**Calculated bulk modulus, Poisson's ratio and lattice parameter a of crystals of space group Fm-3m that contain chlorine**

The values in this table are calculated bulk modulus, Poisson's ratio and lattice parameter a for 13 crystals of space group Fm-3m that contain chlorine, obtained with MACE-MPA-0 as implemented in MACE.

| crystal | bulk modulus (GPa) | Poisson's ratio | a (Å) |
|---|---|---|---|
| Li6NiCl8 | 32.4 | 0.2670 | 10.291 |
| Li6ZnCl8 | 31.8 | 0.2675 | 10.356 |
| Li6FeCl8 | 32.1 | 0.2692 | 10.361 |
| Li6MgCl8 | 31.7 | 0.2579 | 10.385 |
| Li6MnCl8 | 34.2 | 0.2645 | 10.426 |
| Li6CdCl8 | 31.9 | 0.2643 | 10.462 |
| CaLi6Cl8 | 30.2 | 0.2543 | 10.529 |
| Cs2TiCl6 | 7.2 | 0.2504 | 10.598 |
| Cs2WCl6 | 5.5 | 0.2267 | 10.676 |
| K3PCl6 | 17.1 | 0.3718 | 10.765 |
| Cs2MoCl6 | 5.7 | 0.2491 | 10.783 |
| Cs2HfCl6 | 6.4 | 0.2562 | 10.789 |
| Cs2PbCl6 | 8.7 | 0.2535 | 10.945 |

The bulk modulus and the lattice parameter a tend to move in opposite directions: a higher bulk modulus usually goes with a smaller lattice parameter a. The tendency does not hold for Cs2PbCl6 and Cs2WCl6. Although the bulk modulus of Cs2PbCl6, 8.7 GPa, is higher than that of Cs2WCl6, 5.5 GPa, its lattice parameter a of 10.945 Å is larger than the 10.676 Å of Cs2WCl6. The 7 crystals that contain lithium have a mean lattice parameter a of 10.401 Å, the others one of 10.759 Å.